**Defect formation energy, maximum shift of a host atom and outward shift of the neighbours for a set of point defects in crystals that contain mercury**

The following values of defect formation energy, maximum shift of a host atom and outward shift of the neighbours were calculated for 14 point defects in crystals that contain mercury with PET-OMat-S, using UPET 0.3.1.

```json
[
  {"crystal": "CdHgTeS", "crystal structure": "P3m1", "defect": "Cd-on-Te antisite, +0.8% biaxial strain in the (0001) plane, cell of 36 atoms", "defect formation energy (eV)": 1.6, "max. shift of a host atom (Å)": 0.2, "mean outward shift of neighbours (Å)": 0.11},
  {"crystal": "Y3Hf3CoHg2", "crystal structure": "Amm2", "defect": "Y-on-Hf antisite (next to 2 Co), cell of 27 atoms", "defect formation energy (eV)": 0.1, "max. shift of a host atom (Å)": 0.2, "mean outward shift of neighbours (Å)": 0.10},
  {"crystal": "ZnCd2Hg3Te3S3", "crystal structure": "Cm", "defect": "Te-on-Hg antisite (site 1 of 2), cell of 36 atoms", "defect formation energy (eV)": 1.4, "max. shift of a host atom (Å)": 0.2, "mean outward shift of neighbours (Å)": 0.09},
  {"crystal": "LiHg3", "crystal structure": "P6_3/mmc", "defect": "Hg-on-Li antisite, cell of 24 atoms", "defect formation energy (eV)": 0.4, "max. shift of a host atom (Å)": 0.2, "mean outward shift of neighbours (Å)": 0.05},
  {"crystal": "Cd3Hg3Se5S", "crystal structure": "P3m1", "defect": "S-on-Se antisite (site 1 of 5), cell of 36 atoms", "defect formation energy (eV)": 0.1, "max. shift of a host atom (Å)": 0.1, "mean outward shift of neighbours (Å)": -0.09},
  {"crystal": "Hg2AsI", "crystal structure": "R3m", "defect": "I vacancy, cell of 27 atoms", "defect formation energy (eV)": 1.6, "max. shift of a host atom (Å)": 0.5, "mean outward shift of neighbours (Å)": 0.43},
  {"crystal": "ZnHgSe2", "crystal structure": "R3m", "defect": "Hg-on-Zn antisite, cell of 28 atoms", "defect formation energy (eV)": 0.9, "max. shift of a host atom (Å)": 0.2, "mean outward shift of neighbours (Å)": 0.18},
  {"crystal": "ZnHgS2", "crystal structure": "P3m1", "defect": "Hg-on-Zn antisite (site 2 of 3), cell of 36 atoms", "defect formation energy (eV)": 1.3, "max. shift of a host atom (Å)": 0.2, "mean outward shift of neighbours (Å)": 0.18},
  {"crystal": "NaLiHg", "crystal structure": "P-6m2", "defect": "Hg vacancy, cell of 35 atoms", "defect formation energy (eV)": 1.0, "max. shift of a host atom (Å)": 0.1, "mean outward shift of neighbours (Å)": 0.12},
  {"crystal": "Zr4CuHg", "crystal structure": "P4/mmm", "defect": "Cu vacancy, cell of 23 atoms", "defect formation energy (eV)": 1.2, "max. shift of a host atom (Å)": 0.1, "mean outward shift of neighbours (Å)": -0.03},
  {"crystal": "Zn4CdHgTe6", "crystal structure": "P3m1", "defect": "Zn-on-Te antisite (site 5 of 6), cell of 36 atoms", "defect formation energy (eV)": 2.1, "max. shift of a host atom (Å)": 1.2, "mean outward shift of neighbours (Å)": -0.07},
  {"crystal": "Hg2SeS", "crystal structure": "P3m1", "defect": "Hg vacancy (next to 3 S and 1 Se), cell of 35 atoms", "defect formation energy (eV)": 1.8, "max. shift of a host atom (Å)": 0.3, "mean outward shift of neighbours (Å)": -0.11},
  {"crystal": "Cd2HgS3", "crystal structure": "P3m1", "defect": "Hg-on-Cd antisite (site 2 of 2), cell of 24 atoms", "defect formation energy (eV)": 1.1, "max. shift of a host atom (Å)": 0.0, "mean outward shift of neighbours (Å)": 0.02},
  {"crystal": "HgCdTe2", "crystal structure": "P3m1", "defect": "Cd vacancy, cell of 35 atoms", "defect formation energy (eV)": 2.0, "max. shift of a host atom (Å)": 0.3, "mean outward shift of neighbours (Å)": -0.24}
]
```

Where the defect formation energy is higher, the maximum shift of a host atom is usually larger as well. The Cu vacancy in Zr4CuHg and the Y-on-Hf antisite in Y3Hf3CoHg2 run against this tendency: the Cu vacancy in Zr4CuHg has the higher defect formation energy (1.2 eV against 0.1 eV), yet its maximum shift of a host atom is smaller (0.1 Å against 0.2 Å). Averaged over the 4 crystals that contain tellurium, the defect formation energy is 1.8 eV, against 1.0 eV for the rest.

The defect energies refer to neutral defects and to exchange of atoms with the pure elements.